Sheets that contain gallium: band gap and mean nearest-neighbour distance

The table lists band gap and mean nearest-neighbour distance for 7 sheets that contain gallium. All values were calculated with PBE in GPAW 26.7.0.

```
crystal,band gap (eV),mean nearest-neighbour distance (Å)
Li2Ga2TeS3,0.000,2.368
NbGaSe2S2,0.146,2.413
Al5GaSe6,2.048,2.469
Ga2In4SeS5,1.677,2.485
GaGeTe,0.755,2.550
GaAuTeSe,0.000,2.568
AlGa10InTe10Se2,1.344,2.577
```

In this table, band gap and mean nearest-neighbour distance show no clear relation.